**Computed effective electron mass and band gap for a set of crystals that contain silicon**

The following table collects effective electron mass and band gap for 10 crystals that contain silicon. These are calculated values, obtained with PBEsol using VASP.

| crystal | structure | electron mass (mₑ) | band gap (eV) |
|---|---|---|---|
| ZrSi2GeN4O2 | P1 | 1.374 | 3.3 |
| ZrHfSiO6 | P222_1 | 0.603 | 4.7 |
| Hf3Si3N8 | Imm2 | 0.552 | 1.4 |
| Si2SnS2O4 | P1 | 0.513 | 2.0 |
| HfZnSi2O7 | C2 | 0.489 | 4.0 |
| Hf4SiGeSn2O16 | P-4m2 | 0.474 | 3.2 |
| CaSiAs2 | I-42d | 0.450 | 0.7 |
| Y6ZnSiN8 | Pm | 0.379 | 1.2 |
| Si2SnPbO8 | Pm | 0.289 | 0.8 |
| MgCuAgSiSe4 | I-4 | 0.108 | 0.7 |

Crystals with a larger effective electron mass tend to have a larger band gap as well. The tendency is not without exceptions. Compare Hf3Si3N8 with HfZnSi2O7: the effective electron mass of Hf3Si3N8, 0.552 mₑ, is larger than the 0.489 mₑ of HfZnSi2O7, and yet the band gap of Hf3Si3N8, 1.4 eV, is smaller than that of HfZnSi2O7, 4.0 eV. Measured band gaps are usually larger than those calculated with PBEsol. Whether all of these crystals can be made is a question that calculations of this kind leave open, and some of them exist only on paper.